Calculations with RPBE in SIESTA gave the volume per atom and Young's modulus of the 7 crystals that contain lead in this table.

```
crystal    structure  volume per atom (Å³)  Young's modulus (GPa)
MgPb3          P-6m2                 31.58                  19.14
RbPb2PBr2      P-6m2                 35.54                  30.99
CdPb2Te3       P-3m1                 34.66                  47.49
CdPb2Se3       P-3m1                 29.29                  50.33
Ge2SnPb        P-4m2                 33.49                  54.02
CdPb2S3        P-3m1                 26.02                  61.26
YPbPS         P4/mmm                 25.50                 100.49
```

Of these, YPbPS has the highest Young's modulus (100.49 GPa) and MgPb3 the lowest Young's modulus (19.14 GPa). Where the Young's modulus is higher, the volume per atom tends to be smaller. The tendency does not hold for CdPb2Te3 against MgPb3. With a Young's modulus of 47.49 GPa against 19.14 GPa, CdPb2Te3 still has a volume per atom of 34.66 Å³, which is larger than the 31.58 Å³ of MgPb3. Across CdPb2S3 61.26 GPa, CdPb2Se3 50.33 GPa, CdPb2Te3 47.49 GPa, where one element moves down its group, the Young's modulus drops step by step.